Here are 7 crystals of space group Pm-3n that contain silicon, with their lattice parameter a and density as calculated with MACE-MPA-0 using MACE 0.3.16. Of all the numbers in the table, only the mean atomic mass is fixed by the formula instead of calculated.

```
crystal	a (Å)	density (g/cm³)	mean atomic mass (u)
Mo3Si	4.926	8.780	78.98
Cr3Si	4.500	6.708	46.02
Ta3Si	5.064	14.604	142.73
Re3Si	4.839	17.201	146.68
Fe3Si	4.491	7.170	48.91
V3Si	4.665	5.917	45.23
Mn3Si	4.464	7.201	48.22
```

By and large, the higher the mean atomic mass, the higher the density. Fe3Si and Mn3Si go against this tendency. Fe3Si has the higher mean atomic mass (48.91 u against 48.22 u), yet its density is lower than that of Mn3Si: 7.170 g/cm³ compared with 7.201 g/cm³. Looking at density alone, Re3Si leads with 17.201 g/cm³, and V3Si trails with 5.917 g/cm³.